### Calculated density of states near the Fermi level, work function and maximum atomic spin moment for a set of films that contain cobalt

Calculations with revPBE in SIESTA provided the density of states near the Fermi level, work function and maximum atomic spin moment of the 14 films that contain cobalt collected in the following table. The atomic positions and cell shapes were taken from earlier relaxations carried out with PBEsol.

| crystal | crystal structure | film | DOS within 0.2 eV of the Fermi level (states/eV per atom) | work function (eV) | max. spin moment of an atom (μB) |
|---|---|---|---|---|---|
| FeCoNi(100) | I4mm | 3.7 Å | 1.135 | 3.66 | 2.94 |
| FeCoO2(110) | P4/mmm | 6.3 Å | 0.908 | 3.46 | 3.74 |
| FeCo4(110) | I4/mmm | 6.9 Å | 1.075 | 4.16 | 2.99 |
| CoCu2(110) | I4/mmm | 6.9 Å | 0.816 | 4.25 | 1.81 |
| Fe2CoPd(110) | P4/mmm | 5.7 Å | 0.651 | 4.40 | 3.04 |
| MnCoNiPd(110) | Pmm2 | 8.5 Å | 0.884 | 4.44 | 3.99 |
| Fe2Co3Ni3(111) | – | 8 Å, Co at the surface | 0.933 | 4.64 | 2.84 |
| CoCuPt2(110) | Pmmm | 8.6 Å | 0.989 | 4.89 | 2.02 |
| Mn2CoNiP2(010) | P2_1/m | 6.8 Å | 0.679 | 4.25 | 3.34 |
| CoNiPd(11-20) | P3m1 | 6.5 Å | 1.133 | 4.05 | 2.02 |
| CoCu3Ag(010) | Imm2 | 3.6 Å | 0.909 | 4.28 | 1.85 |
| AlCo2Pt(110) | Pmmm | 8.5 Å | 1.289 | 4.59 | 1.54 |
| ZrTiCoSi2(100) | I-4m2 | 7.5 Å | 0.679 | 3.62 | 0.78 |
| AlCo(10-10) | R-3m | 4.6 Å | 0.683 | 3.98 | 1.45 |

Among the crystals in the table, AlCo2Pt(110) has the highest density of states near the Fermi level, at 1.289 states/eV per atom, and Fe2CoPd(110) has the lowest density of states near the Fermi level, at 0.651 states/eV per atom. The density of states near the Fermi level does not follow the work function in any recognizable way across the crystals listed. With work functions of 3.66 eV and 3.62 eV, FeCoNi(100) and ZrTiCoSi2(100) are nearly alike in this respect. Their densities of states near the Fermi level, however, are 1.135 states/eV per atom and 0.679 states/eV per atom respectively.